Calculations with PBEsol in VASP gave the Poisson's ratio and density of the 12 crystals of space group I4_1/amd in this table.

```
crystal  Poisson's ratio  density (g/cm³)
SiGe2              0.212             4.42
MoB                0.229             8.71
LuInN2             0.248            10.19
LiInO2             0.265             5.85
CaSi2              0.274             2.66
ZrSiS4             0.296             3.30
HfSiO4             0.296             7.00
ZrSiO4             0.301             4.64
BaLi4N2            0.321             3.11
LuVS4              0.340             4.38
HfO2               0.385             8.47
AuCl               0.417             7.85
```

No clear link between Poisson's ratio and density appears in these data. The highest Poisson's ratio belongs to AuCl, at 0.417, and the lowest Poisson's ratio to SiGe2, at 0.212.